**Minimum optical phonon frequency, density, mean nearest-neighbour distance and Fermi velocity of crystals of two elements**

Minimum optical phonon frequency, density, mean nearest-neighbour distance and Fermi velocity of 7 crystals of two elements, from PBEsol calculations in SIESTA.

```
crystal,structure,min. optical phonon at Γ (cm⁻¹),density (g/cm³),mean nearest-neighbour distance (Å),mean Fermi velocity (×10⁵ m/s)
TiRh3,Cu3Au type,173.55,10.75,2.690,4.18
AuSn2,fluorite,106.23,9.56,2.905,9.76
LuC2,I4/mmm,341.13,9.00,1.665,10.42
Al2Au,antifluorite,230.56,7.59,2.612,11.05
NbGe3,I4/mmm,63.85,7.52,2.738,4.90
ScGa3,Cu3Au type,146.43,6.29,2.874,6.95
VB,Cmcm,293.67,5.74,2.008,4.02
```

AuSn2 tops the table in mean nearest-neighbour distance with 2.905 Å, and LuC2 comes last with 1.665 Å. Minimum optical phonon frequency tends to fall as mean nearest-neighbour distance rises in this table. For AuSn2 the mean nearest-neighbour distance is larger than for NbGe3 (2.905 Å, 2.738 Å), but the minimum optical phonon frequency is higher (106.23 cm⁻¹, 63.85 cm⁻¹).